## The change in volume per atom, distance to the site's neighbours and substitution energy of copper-doped crystals

For 11 copper-doped crystals, the change in volume per atom, distance to the site's neighbours and substitution energy were computed with PET-OMat-S+D3(BJ) in UPET, and the results appear in the table.

```
crystal   crystal structure                                                               defect  change in volume (%)  mean distance to neighbours (Å)  substitution energy (eV)
MgZnO2               P4/mmm  Cu-doped, −1.5% biaxial strain in the (001) plane, cell of 32 atoms                   0.4                             2.11                      2.00
Mg3ZnO4               Pm-3m                                           Cu-doped, cell of 32 atoms                   0.1                             2.14                      5.30
ScZnAlO4                R3m                                           Cu-doped, cell of 28 atoms                  −0.3                             1.98                      2.66
ZrPtSi                 Pnma                                           Cu-doped, cell of 24 atoms                  −0.6                             2.45                      1.70
Zn3In2S6               P3m1                                           Cu-doped, cell of 33 atoms                  −0.8                             2.29                      0.67
Mg3CdS4                 R3m  Cu-doped, −1.5% biaxial strain in the (111) plane, cell of 32 atoms                  −1.1                             2.32                      1.52
SiSe2                  Ibam                                           Cu-doped, cell of 36 atoms                  −1.1                             2.36                      2.79
Rb2MnS2                Ibam                                           Cu-doped, cell of 30 atoms                  −1.4                             2.40                      0.69
TiPtGe         half-Heusler                                           Cu-doped, cell of 24 atoms                  −1.5                             2.50                      1.91
KMgAs                P4/nmm                                           Cu-doped, cell of 24 atoms                  −2.3                             2.66                      1.81
PbI2                 P6_3mc                                           Cu-doped, cell of 24 atoms                  −3.6                             2.94                      2.29
```

There was no obvious pattern connecting the change in volume per atom to the substitution energy in this set.